Comparison of crystals that contain magnesium by density, mean nearest-neighbour distance and band gap

The table lists the density, mean nearest-neighbour distance and band gap of 16 crystals that contain magnesium, calculated with rVV10 in the unnamed code. The mean atomic mass is independent of the calculations, being determined by the formula.

| crystal | density (g/cm³) | mean atomic mass (u) | mean nearest-neighbour distance (Å) | band gap (eV) |
|---|---|---|---|---|
| MgSiGe2O5 (P3m1) | 3.8 | 30.8 | 1.94 | 0.2 |
| MgO (Pm-3n) | 2.3 | 20.2 | 1.99 | 2.6 |
| MgO (zinc blende) | 2.7 | 20.2 | 1.99 | 3.4 |
| MgZn2Ge3O6 (P3m1) | 4.4 | 39.1 | 2.03 | 0.7 |
| MgHfGe2O5 (P3m1) | 5.2 | 47.6 | 2.05 | 0.8 |
| MgZrGe2O5 (P3m1) | 4.1 | 37.9 | 2.05 | 0.9 |
| MgCd3Cu2O6 (P4mm) | 5.7 | 48.7 | 2.11 | 0.0 |
| MgCl2 (P4/mmm) | 1.6 | 31.7 | 2.39 | 2.1 |
| Mg2AsPSe6 (R3) | 4.2 | 62.8 | 2.40 | 1.3 |
| MgCdS2 (P-6m2) | 3.1 | 50.2 | 2.45 | 0.7 |
| Mg2Al2Se5 (P-3m1) | 3.8 | 55.3 | 2.49 | 0.9 |
| MgGeSe2 (P4mm) | 4.0 | 63.7 | 2.66 | 0.0 |
| MgCd3Sn2S6 (P4mm) | 4.3 | 65.9 | 2.66 | 0.0 |
| MgPbSe2 (P-6m2) | 4.8 | 97.4 | 2.68 | 0.0 |
| MgPbSe2 (P3m1) | 4.9 | 97.4 | 2.69 | 0.8 |
| MgSnSe2 (P4/nmm) | 4.2 | 75.2 | 2.76 | 0.2 |

Crystals with a higher mean atomic mass tend to have a larger mean nearest-neighbour distance as well. MgHfGe2O5 is an exception: its mean atomic mass is higher than that of MgCl2 (47.6 u against 31.7 u), yet its mean nearest-neighbour distance is smaller (2.05 Å against 2.39 Å). The smallest mean nearest-neighbour distance, 1.94 Å, belongs to MgSiGe2O5, and the largest, 2.76 Å, to MgSnSe2.